Band gaps of crystals that contain gallium

The table below collects the band gaps for 9 crystals that contain gallium, computed with PBEsol in GPAW 26.7.0. For the structures, we used ones already relaxed with PBE, a separate method from the one used here. Mean atomic mass is different: there is no calculation behind it, just the chemical formula.

```
crystal     structure  mean atomic mass (u)  band gap (eV)
AlGaIn2Sb4      P-4m2                   102           0.00
AlGaSbP          Pmm2                    62           0.20
AlGa3Cu4O8      P-3m1                    39           0.84
ScGaO3             Cm                    33           2.68
ScGa2BAs4          Pm                    62           0.15
Al2GaAsP2        P3m1                    43           1.13
Ga2PN            P3m1                    46           0.00
Ga3AlAs4         P3m1                    67           0.40
Ga5Sb2As2P       Imm2                    77           0.00
```

On average, the 3 crystals that contain antimony come to a band gap of 0.07 eV, while the remaining crystals average 0.87 eV. Most of the time, the crystal with the larger band gap is the one with the lower mean atomic mass. One exception is Ga3AlAs4 against Ga2PN: Ga3AlAs4 has the larger band gap (0.40 eV against 0.00 eV), yet its mean atomic mass is higher, 67 u against 46 u.

Here the calculations say nothing about whether each crystal can be made. Some of them exist only on paper.